**Computed product of resistivity and mean free path, lattice parameter a and Drude plasma energy of crystals of space group Fm-3m**

For 6 crystals of space group Fm-3m, we calculated the product of resistivity and mean free path, lattice parameter a and Drude plasma energy with PBEsol in the unnamed code, and the results are collected below.

```json
[
  {"crystal": "Ta3Nb", "resistivity × mean free path (×10⁻¹⁶ Ω m²)": 4.099, "a (Å)": 6.558, "Drude plasma energy (eV)": 9.04},
  {"crystal": "Ta3Mo", "resistivity × mean free path (×10⁻¹⁶ Ω m²)": 4.857, "a (Å)": 6.471, "Drude plasma energy (eV)": 8.53},
  {"crystal": "TiW3", "resistivity × mean free path (×10⁻¹⁶ Ω m²)": 6.238, "a (Å)": 6.284, "Drude plasma energy (eV)": 7.59},
  {"crystal": "W3Mo", "resistivity × mean free path (×10⁻¹⁶ Ω m²)": 7.994, "a (Å)": 6.297, "Drude plasma energy (eV)": 7.55},
  {"crystal": "VW3", "resistivity × mean free path (×10⁻¹⁶ Ω m²)": 8.495, "a (Å)": 6.212, "Drude plasma energy (eV)": 7.15},
  {"crystal": "Ta3Ru", "resistivity × mean free path (×10⁻¹⁶ Ω m²)": 9.902, "a (Å)": 6.392, "Drude plasma energy (eV)": 5.87}
]
```

Ranked by Drude plasma energy, the crystals appear in precisely the reverse of the order they take when ranked by product of resistivity and mean free path. In this set, Ta3Nb has the smallest product of resistivity and mean free path, at 4.099 ×10⁻¹⁶ Ω m², and Ta3Ru the largest product of resistivity and mean free path, at 9.902 ×10⁻¹⁶ Ω m².